### Minimum optical phonon frequency and bulk modulus of crystals that contain zinc

This table holds calculated minimum optical phonon frequency and bulk modulus for 12 crystals that contain zinc. The method is PBEsol, and the program is VASP. Unlike the other columns, the mean atomic mass is taken from the formula alone.

| crystal | min. optical phonon at Γ (cm⁻¹) | bulk modulus (GPa) | mean atomic mass (u) |
|---|---|---|---|
| ZnSiN2 (R3m) | 163.1 | 185.4 | 30.4 |
| MgZnO2 (P4/mmm) | 185.3 | 174.3 | 30.4 |
| ZnFe3 (Cu3Au type) | 201.5 | 141.9 | 58.2 |
| ZnGaAu (half-Heusler) | 146.0 | 97.2 | 110.7 |
| ScZn2 (I4/mmm) | 148.2 | 85.1 | 58.6 |
| MgZn4S5 (I-4) | 93.5 | 74.4 | 44.6 |
| LaZnHg2 (Heusler) | 71.6 | 68.9 | 151.4 |
| MgZn (P4/mmm) | 211.0 | 55.9 | 44.8 |
| ZnCu2GeTe4 (I-42m) | 50.9 | 55.6 | 96.9 |
| MgZnHgTe3 (P3m1) | 20.4 | 41.8 | 112.2 |
| Na2Zn2SiSe (P4mm) | 37.6 | 39.1 | 47.3 |
| ZnIn2Te4 (I-4) | 48.3 | 29.3 | 115.1 |

- The minimum optical phonon frequency ranges from 20.4 cm⁻¹ for MgZnHgTe3 up to 211.0 cm⁻¹ for MgZn.
- Crystals with a higher bulk modulus mostly have a higher minimum optical phonon frequency too.
- MgZn and ZnGaAu are one counterexample. The bulk modulus of ZnGaAu (97.2 GPa) is higher than that of MgZn (55.9 GPa), but the minimum optical phonon frequency of ZnGaAu (146.0 cm⁻¹) is lower than that of MgZn (211.0 cm⁻¹).
- Same bulk modulus within a small margin, 55.9 GPa for MgZn and 55.6 GPa for ZnCu2GeTe4, but a clear gap in minimum optical phonon frequency: 211.0 cm⁻¹ and 50.9 cm⁻¹.